# Values of band gap and net spin moment per atom in crystals that contain oxygen

The table lists the band gap and net spin moment per atom of 7 crystals that contain oxygen, calculated with PBEsol in the unnamed plane-wave code. The column for mean atomic mass is derived from the formula alone.

| crystal | mean atomic mass (u) | band gap (eV) | net moment per atom (μB) |
|---|---|---|---|
| MnAl2O4 (spinel) | 25 | 2.298 | 0.000 |
| Cu2Ag2TeO6 (C2/m) | 51 | 0.498 | 0.000 |
| La2TiBiO6 (R3) | 63 | 0.461 | 0.100 |
| CaRuO3 (Pnma) | 38 | 0.000 | 0.234 |
| Sr2TiFeO6 (P4/mmm) | 37 | 0.000 | 0.332 |
| GdY3Sc4O12 (Pm) | 40 | 3.505 | 0.350 |
| CrBO3 (R-3c) | 22 | 1.398 | 0.600 |

The band gap does not follow the mean atomic mass in any clear way.

Band gaps from PBEsol typically fall below experimental values.